# Minimum optical phonon frequency, minimum direct gap and Young's modulus of crystals of two elements

The table below lists the minimum optical phonon frequency, minimum direct gap and Young's modulus of 13 crystals of two elements, calculated with PBEsol in VASP 6.6.1.

| crystal | structure | min. optical phonon at Γ (cm⁻¹) | minimum direct gap (eV) | Young's modulus (GPa) |
|---|---|---|---|---|
| CdCl2 | Pnnm | 53.20 | 2.707 | 36.02 |
| CaSe | P6_3/mmc | 82.72 | 2.455 | 31.21 |
| MgTe | wurtzite | 36.35 | 2.387 | 30.31 |
| TlCl | Cmcm | 21.70 | 2.143 | 18.58 |
| BAs | wurtzite | 130.24 | 2.130 | 297.90 |
| Al4C3 | R-3m | 167.81 | 1.921 | 278.56 |
| TiO2 | fluorite | 45.90 | 1.795 | 237.22 |
| BeS2 | Cccm | 119.97 | 1.095 | 39.48 |
| MgTe2 | Pa-3 | 52.87 | 1.006 | 59.36 |
| PtAs2 | Pa-3 | 100.96 | 0.987 | 231.20 |
| In2Te5 | I4/m | 39.38 | 0.830 | 36.43 |
| GeSe | R3m | 76.36 | 0.281 | 83.16 |
| Si7C | I-42m | 156.67 | 0.246 | 183.17 |

In most cases, the crystals with the higher Young's modulus also showed the higher minimum optical phonon frequency. Comparing TiO2 with BeS2 gave an exception. TiO2 had a higher Young's modulus, 237.22 GPa against 39.48 GPa, and still a minimum optical phonon frequency that was lower, 45.90 cm⁻¹ against 119.97 cm⁻¹.

Taking only the 3 crystals that contain tellurium gave a mean Young's modulus of 42.03 GPa. The other crystals averaged 143.65 GPa. The highest Young's modulus in the table was found for BAs, at 297.90 GPa. The lowest Young's modulus was that of TlCl, at 18.58 GPa.